# Crystals that contain gallium: volume per atom and formation energy

Calculations with LDA in Quantum ESPRESSO gave the volume per atom and formation energy shown here. The table contains 13 crystals that contain gallium. The mean atomic mass was taken from the formula, not from the calculations.

| crystal | structure | volume per atom (Å³) | mean atomic mass (u) | formation energy (eV/atom) |
|---|---|---|---|---|
| GaAlN2 | P4/mmm | 8.61 | 31.18 | −0.950 |
| GaCo2CuO4 | C2/m | 9.66 | 39.39 | −1.202 |
| GaAlP2 | P-4m2 | 19.81 | 39.66 | −0.502 |
| Ga5InP4 | R3m | 20.77 | 58.73 | −0.272 |
| GaIn3N4 | Cm | 13.95 | 58.78 | −0.310 |
| Y6AlGaC2 | Fm-3m | 21.82 | 65.42 | −0.482 |
| Ga3SbAsP | P3m1 | 23.00 | 72.80 | −0.227 |
| Ga2SbAs | R3m | 24.84 | 84.03 | −0.186 |
| GaInSe2 | P4/mmm | 21.71 | 85.62 | −0.404 |
| Ga2BSb3 | P3m1 | 24.15 | 85.92 | 0.187 |
| GaSb | zinc blende | 27.58 | 95.74 | −0.125 |
| GaInSb2 | P3m1 | 30.56 | 107.02 | −0.079 |
| GaIr | CsCl type | 13.47 | 130.97 | −0.408 |

The largest volume per atom in the table belongs to GaInSb2, at 30.56 Å³. The smallest belongs to GaAlN2, at 8.61 Å³. Crystals with a higher formation energy mostly have a larger volume per atom as well. This is a tendency, and exceptions occur. Against the trend, the volume per atom of GaIn3N4 is smaller than that of Y6AlGaC2, at 13.95 Å³ against 21.82 Å³. This holds although the formation energy of GaIn3N4 is higher, at −0.310 eV/atom against −0.482 eV/atom. The mean volume per atom is 26.03 Å³ for the 5 crystals that contain antimony. It is 16.23 Å³ for the remaining crystals.